# A table of volumes per atom for crystals of space group P6/mmm

Using VASP with PBE, the volumes per atom of 13 crystals of space group P6/mmm were calculated, and they are listed in the following table. The mean atomic mass is taken from the formula, so it is not an output of the calculations.

| crystal | volume per atom (Å³) | mean atomic mass (u) |
|---|---|---|
| InH2F3 | 12.7 | 28.97 |
| Ca2Ru2Bi3 | 49.6 | 129.89 |
| ZrBr5 | 50.0 | 81.79 |
| CrB5 | 6.8 | 17.67 |
| Cu3Sn2 | 20.8 | 85.61 |
| La2AlF | 24.9 | 80.95 |
| Si5Ge2 | 16.8 | 40.81 |
| ScS4 | 22.7 | 34.64 |
| La2HfO2 | 22.4 | 97.66 |
| Li3Be4P | 14.8 | 10.98 |
| InSb2 | 28.8 | 119.45 |
| Mg3CdTe2 | 31.6 | 73.42 |
| AlCl2F | 20.6 | 29.22 |

- The volume per atom of ZrBr5, 50.0 Å³, is the largest value in the table, and that of CrB5, 6.8 Å³, is the smallest.
- Crystals with a larger volume per atom mostly have a higher mean atomic mass as well.
- An exception is Mg3CdTe2, whose volume per atom of 31.6 Å³ is larger than that of La2HfO2 (22.4 Å³), while its mean atomic mass, 73.42 u, is lower than that of La2HfO2, 97.66 u.
- The tendency also fails for ZrBr5 and InSb2. Although ZrBr5 has the larger volume per atom, 50.0 Å³ against 28.8 Å³ for InSb2, its mean atomic mass of 81.79 u is lower than that of InSb2, which is 119.45 u.
- Cu3Sn2 and AlCl2F have nearly the same volume per atom (20.8 Å³ and 20.6 Å³) but clearly different mean atomic masses (85.61 u and 29.22 u).